You'll find 9 gallium vacancies listed below together with their maximum atomic spin moment and maximum gap near the Fermi level, each calculated with HSE06@PBE using GPAW. The structures had already been relaxed with PBEsol before any of these calculations.

| crystal | crystal structure | defect | max. spin moment of an atom (μB) | max. gap near the Fermi level (eV) |
|---|---|---|---|---|
| Na2AlGaO4 | Pc | Ga vacancy, cell of 31 atoms | 0.40 | 2.8 |
| AlGaO3 | Cm | Ga vacancy (4-fold site), cell of 29 atoms | 0.44 | 2.8 |
| GaAl3N4 | P-42m | Ga vacancy, −3% biaxial strain in the (001) plane, cell of 31 atoms | 0.22 | 2.4 |
| GaAlN2 | P-4m2 | Ga vacancy, cell of 31 atoms | 0.22 | 2.1 |
| AlGa2N3 | I-4m2 | Ga vacancy, cell of 29 atoms | 0.23 | 1.9 |
| AlGa2InO6 | Cm | Ga vacancy (4-fold site), cell of 29 atoms | 0.41 | 1.8 |
| AlGa5N6 | P31m | Ga vacancy (site 1 of 2), cell of 35 atoms | 0.24 | 1.7 |
| GaN | wurtzite | Ga vacancy, cell of 35 atoms | 0.23 | 1.4 |
| Al2Ga2InN5 | Cm | Ga vacancy (site 2 of 2), cell of 29 atoms | 0.25 | 1.1 |

Averaged over the 3 crystals that contain oxygen, the maximum gap near the Fermi level is 2.5 eV. For the others it is 1.8 eV. The maximum atomic spin moment does not follow the maximum gap near the Fermi level in any clear way in this set.